For this exercise, the band gap on the k-point mesh and net spin moment per atom of 15 crystals of space group Fd-3m were calculated with PBE+U, using VASP 6.6.1, and collected in the table below. Zero stands for any gap under 0.1 eV. Unlike the other columns, the mean atomic mass was not calculated but taken from the chemical formula. The calculations said nothing about whether every one of these crystals can be synthesised. Some are known only as predictions.

| crystal | gap on the k-point mesh (eV) | net moment per atom (μB) | mean atomic mass (u) |
|---|---|---|---|
| Mg2Ni2OF6 | 3.5 | 0.000 | 26.9 |
| Gd2Hf2O7 | 3.5 | 1.273 | 71.2 |
| Gd2Ge2O7 | 2.6 | 0.000 | 52.0 |
| Mn2Ni2OF6 | 2.6 | 0.000 | 32.5 |
| LiCoO2 | 2.4 | 0.000 | 24.5 |
| Nb2Mn2O7 | 2.0 | 0.000 | 37.1 |
| Mn2Zn2OF6 | 1.3 | 0.000 | 33.7 |
| Gd2Pt2O7 | 1.1 | 1.273 | 74.2 |
| Gd2Mn2O7 | 0.8 | 1.818 | 48.8 |
| Cr2Rh2O7 | 0.0 | 0.364 | 38.3 |
| VInO2 | 0.0 | 0.499 | 49.4 |
| Mn2Cu2OF6 | 0.0 | 1.010 | 33.4 |
| Mn2Ir2O7 | 0.0 | 0.802 | 55.1 |
| Ni2Sn2O7 | 0.0 | 0.182 | 42.4 |
| Ta2Co2O6F | 0.0 | 0.532 | 54.1 |

The crystals Gd2Mn2O7 and VInO2 had nearly the same mean atomic mass, 48.8 u and 49.4 u, but clearly different net spin moments per atom, 1.818 μB and 0.499 μB. On the whole, the net spin moment per atom was larger where the mean atomic mass was higher. This did not hold for Gd2Ge2O7 and Mn2Cu2OF6. Although the mean atomic mass was higher for Gd2Ge2O7 (52.0 u) than for Mn2Cu2OF6 (33.4 u), the net spin moment per atom of Gd2Ge2O7 (0.000 μB) was smaller than that of Mn2Cu2OF6 (1.010 μB). Averaged over the 4 crystals that contain gadolinium, the net spin moment per atom was 1.091 μB. The remaining crystals averaged 0.308 μB.